# Calculated density and volume per atom for crystals that contain tantalum

For 10 crystals that contain tantalum I calculated the density and volume per atom with PBE, using the unnamed plane-wave code, and collected the results below.

| crystal | density (g/cm³) | volume per atom (Å³) |
|---|---|---|
| Sr4TaAlO8 (C2/m) | 5.817 | 14.0 |
| Ba4TaNbAl2O12 (I4/mmm) | 6.754 | 13.1 |
| TaAgS3 (Cmcm) | 6.770 | 18.9 |
| LaTa2CuO7 (I-4m2) | 7.483 | 13.6 |
| TaInB4 (Pmmm) | 9.113 | 10.3 |
| ScTaFeCo (P4mm) | 9.486 | 14.9 |
| Ti2TaNbMo4 (P2/m) | 9.517 | 16.4 |
| TaWSi2 (P-6m2) | 11.210 | 15.6 |
| TaCo2 (P6_3/mmc) | 13.038 | 12.7 |
| TaNb3W4Mo4 (Cm) | 13.163 | 16.6 |

Volume per atom and density show no clear connection in this set of crystals. The density follows from two numbers, the mean atomic mass and the volume per atom. Divide the first (in u) by the second (in Å³) and multiply by 1.6605 to get g/cm³. The highest density belongs to TaNb3W4Mo4 (13.163 g/cm³), the lowest to Sr4TaAlO8 (5.817 g/cm³). TaCo2 and TaNb3W4Mo4 have nearly the same density (13.038 g/cm³ and 13.163 g/cm³) but clearly different values of volume per atom: 12.7 Å³ and 16.6 Å³. The 3 crystals that contain oxygen have a mean density of 6.685 g/cm³, the others one of 10.328 g/cm³.